We calculated the band gap and mean nearest-neighbour distance of 6 crystals with the cubic perovskite structure with BLYP. The runs were done in VASP 6.6.1. The table below collects the results.

| crystal | band gap (eV) | mean nearest-neighbour distance (Å) |
|---|---|---|
| BaZrO3 | 3.123 | 2.32 |
| BaSnO3 | 0.000 | 2.30 |
| SnPbO3 | 0.633 | 2.26 |
| BaTaO3 | 0.000 | 2.26 |
| KTaO3 | 2.087 | 2.20 |
| PbTiO3 | 1.670 | 2.17 |

The mean nearest-neighbour distance and the band gap show no clear relation in this table.

Band gaps calculated with BLYP are usually smaller than measured ones.